**Band gaps of crystals that contain sulfur**

Table of band gaps for 7 crystals that contain sulfur. The calculations were done in VASP with PBE+D3. Before these calculations, all structures had been relaxed with LDA. Mean atomic mass is worked out from the formula, not computed in the runs.

| crystal | mean atomic mass (u) | band gap (eV) |
|---|---|---|
| Hg8SeS7 (P3m1) | 119 | 0.000 |
| Zn3BeCd4S8 (Pm) | 57 | 1.740 |
| LiAgS (Cmcm) | 49 | 1.513 |
| Zn8SeS7 (P3m1) | 52 | 1.867 |
| CdHgSeS (R3m) | 106 | 0.000 |
| Mg8SeS7 (P3m1) | 31 | 2.946 |
| Hg2TeS (R3m) | 140 | 0.000 |

- Among the crystals, 3 contain mercury. Their mean band gap is 0.000 eV, against 2.017 eV for the remaining ones.
- There is a general tendency for a larger band gap to come with a lower mean atomic mass.
- Zn3BeCd4S8 and LiAgS don't fit this. The band gap of Zn3BeCd4S8 is larger (1.740 eV vs. 1.513 eV), but its mean atomic mass of 57 u is higher than the 49 u of LiAgS.